The table below lists 8 crystals of space group P-3m1. For each crystal it gives the Young's modulus, elastic constant C13 and elastic constant C12. All values were calculated with MACE-MPA-0 in MACE 0.3.16.

| crystal | Young's modulus (GPa) | C13 (GPa) | C12 (GPa) |
|---|---|---|---|
| Ti4In2BO | 146.14 | 92 | 90.65 |
| YScMn2O6 | 174.90 | 116 | 131.16 |
| WMoN2 | 570.62 | 243 | 348.88 |
| SrTiAl2O6 | 143.02 | 132 | 108.09 |
| SnPb2S3 | 61.53 | 41 | 30.91 |
| Al3Co | 105.76 | 65 | 73.15 |
| Sc2GaInO6 | 114.84 | 76 | 182.91 |
| Sc2AlN3 | 350.09 | 87 | 131.41 |

Now compare the elastic constant C13 with the Young's modulus. Crystals with a higher elastic constant C13 mostly have a higher Young's modulus as well. This is a tendency, not a strict rule. Take SrTiAl2O6 and Sc2AlN3 as a counterexample. Their elastic constant C13 values are 132 GPa and 87 GPa. Their Young's modulus values are 143.02 GPa and 350.09 GPa. So SrTiAl2O6 has the higher elastic constant C13, but its Young's modulus is lower. Let us start with the Young's modulus. WMoN2 has the highest Young's modulus in the table, at 570.62 GPa. SnPb2S3 has the lowest, at 61.53 GPa.